The following table contains the minimum direct gaps of 10 crystals of space group P4/mmm that contain oxygen. None of the values are measured. They were obtained from calculations with HSE06@PBE in GPAW. Before these calculations, the structures had been relaxed with PBEsol. While the other quantities were calculated, the mean atomic mass is obtained simply from the formula.

| crystal | mean atomic mass (u) | minimum direct gap (eV) |
|---|---|---|
| TaAlGe2O6 | 44.9 | 2.40 |
| LaTa2AgO7 | 65.5 | 3.48 |
| NbInSn2O6 | 54.1 | 2.71 |
| BaSrO2 | 64.2 | 3.73 |
| KYZr2O6 | 40.6 | 4.94 |
| SrCaZrSnO6 | 43.4 | 4.12 |
| CsLaNb2O7 | 51.8 | 3.80 |
| Mg3HfSn2O9 | 42.2 | 2.68 |
| WTeO6 | 50.9 | 2.92 |
| Rb2Zr2O5 | 48.2 | 3.63 |

For the crystals listed, the minimum direct gap and the mean atomic mass appear to vary independently of each other.